**Crystals of space group P-43m that contain germanium, with calculated lattice parameter a and density**

Listed below are 7 crystals of space group P-43m that contain germanium. For each, the lattice parameter a and density were calculated with PBE, using VASP.

```
crystal   a (Å)  density (g/cm³)
TiGe4     4.788            5.120
Be4PtGe3  5.295            5.022
Mn3GeO4   5.435            3.119
SiGe7     5.726            4.745
Ge3S4     5.789            2.962
Ge7I      6.109            4.629
Ge3PS4    6.460            2.323
```

Among these crystals, the lattice parameter a is largest for Ge3PS4 (6.460 Å). It is smallest for TiGe4 (4.788 Å). The density mostly falls as the lattice parameter a rises. Crystals with a larger lattice parameter a usually show a lower density.

Against the trend, the density of SiGe7 is higher than that of Mn3GeO4, at 4.745 g/cm³ against 3.119 g/cm³. This holds although the lattice parameter a of SiGe7 is larger, at 5.726 Å against 5.435 Å. SiGe7 and Ge3S4 agree closely in lattice parameter a, with 5.726 Å and 5.789 Å. They differ clearly in density, with 4.745 g/cm³ and 2.962 g/cm³.